Calculations with SevenNet-0 in SevenNet 0.13.0 gave maximum zone-centre phonon frequency without LO shift, lattice parameter c, density and volume per atom for 14 crystals with the wurtzite structure, as tabulated below.

<table>
<tr><th>crystal</th><th>max. phonon at Γ, no LO shift (cm⁻¹)</th><th>c (Å)</th><th>density (g/cm³)</th><th>volume per atom (Å³)</th></tr>
<tr><td>AlN</td><td>672</td><td>5.0146</td><td>3.204</td><td>10.6</td></tr>
<tr><td>AlAs</td><td>307</td><td>6.6660</td><td>3.588</td><td>23.6</td></tr>
<tr><td>MnO</td><td>414</td><td>5.4083</td><td>4.185</td><td>14.1</td></tr>
<tr><td>GaAs</td><td>220</td><td>6.6836</td><td>5.045</td><td>23.8</td></tr>
<tr><td>ZnSe</td><td>196</td><td>6.6640</td><td>5.057</td><td>23.7</td></tr>
<tr><td>CdSe</td><td>167</td><td>7.1834</td><td>5.301</td><td>30.0</td></tr>
<tr><td>InAs</td><td>189</td><td>7.1583</td><td>5.316</td><td>29.6</td></tr>
<tr><td>InSb</td><td>154</td><td>7.7110</td><td>5.373</td><td>36.6</td></tr>
<tr><td>ZnTe</td><td>156</td><td>7.1581</td><td>5.415</td><td>29.6</td></tr>
<tr><td>ZnO</td><td>515</td><td>5.2995</td><td>5.444</td><td>12.4</td></tr>
<tr><td>GaN</td><td>633</td><td>5.2415</td><td>5.918</td><td>11.7</td></tr>
<tr><td>InC</td><td>459</td><td>5.9088</td><td>6.025</td><td>17.5</td></tr>
<tr><td>CdO</td><td>419</td><td>5.8545</td><td>6.261</td><td>17.0</td></tr>
<tr><td>HgSe</td><td>157</td><td>7.2541</td><td>7.514</td><td>30.9</td></tr>
</table>

In most pairs of crystals, the one with the higher maximum zone-centre phonon frequency without LO shift has the smaller volume per atom. InC and MnO run against this tendency. InC has the higher maximum zone-centre phonon frequency without LO shift, 459 cm⁻¹ against 414 cm⁻¹, yet its volume per atom is larger: 17.5 Å³ against 14.1 Å³.